**Band gaps across crystals that contain antimony, computed values**

This report covers 15 crystals that contain antimony. Their band gaps were obtained from HSE06+D3(BJ) calculations carried out with VASP 6.6.1. The crystal structures were relaxed beforehand with r2SCAN+D3(BJ), a different method from the one used for these values. The mean atomic mass in the table is not a result of the calculations but follows directly from the formula.

| crystal | structure | band gap (eV) | mean atomic mass (u) |
|---|---|---|---|
| Sb2S3 | Pnma | 1.831 | 68 |
| Bi4Sb4Te5SeS6 | Pm | 0.835 | 112 |
| Sb2AsO2 | C2/m | 0.778 | 70 |
| Bi3SbSe4S2 | Cm | 0.759 | 113 |
| Bi2Sb2TeSe2S3 | Pm | 0.743 | 104 |
| Bi3SbTe4S2 | Cm | 0.714 | 132 |
| BiSbTe3 | P2/m | 0.636 | 143 |
| BiSb3Te6 | Pm | 0.551 | 134 |
| Bi3SbTe2Se2S2 | Cm | 0.492 | 123 |
| Sb2TeSe2 | C2/m | 0.343 | 106 |
| Sb2Se3 | R-3m | 0.327 | 96 |
| Sb2Te2Se | Cm | 0.291 | 116 |
| Sb2AsSe2 | C2/m | 0.278 | 95 |
| Sb4As2Te3Se | Cm | 0.000 | 110 |
| B7SbP8 | Pmm2 | 0.000 | 28 |

Knowing the band gap of a crystal in this table tells you little about its mean atomic mass. The 6 crystals that contain sulfur have a mean band gap of 0.896 eV, the others one of 0.356 eV.